Calculated values of elastic constant C11 and elastic constant C13 are given for 15 crystals of space group R-3m that contain chlorine. The calculations used PBEsol in VASP 6.6.1.

| crystal | C11 (GPa) | C13 (GPa) |
|---|---|---|
| Cs2BrCl | 21.46 | 11.3 |
| LiAgCl2 | 29.03 | 17.7 |
| RbClF2 | 29.77 | 14.9 |
| CsScCl4 | 33.16 | 21.4 |
| Na4TlBrCl4 | 38.55 | 18.8 |
| CsLuCl4 | 38.71 | 20.2 |
| CsLaCl4 | 39.40 | 16.2 |
| Na2HCl | 40.34 | 13.2 |
| Ba2SbCl | 47.60 | 17.3 |
| Ba2AsCl | 56.97 | 19.8 |
| Ba2PCl | 60.14 | 21.4 |
| Sr2PCl | 70.54 | 20.5 |
| Ca2PCl | 81.05 | 21.9 |
| Sr2BN2Cl | 86.59 | 33.1 |
| Ca2NCl | 134.56 | 31.0 |

On the whole, the elastic constant C13 rises with the elastic constant C11. For Ba2SbCl and CsScCl4 the order is different: Ba2SbCl has the higher elastic constant C11 (47.60 GPa versus 33.16 GPa), while its elastic constant C13 (17.3 GPa) is lower than that of CsScCl4 (21.4 GPa). Of all the entries, Ca2NCl has the highest elastic constant C11, at 134.56 GPa. The lowest elastic constant C11, 21.46 GPa, is found for Cs2BrCl.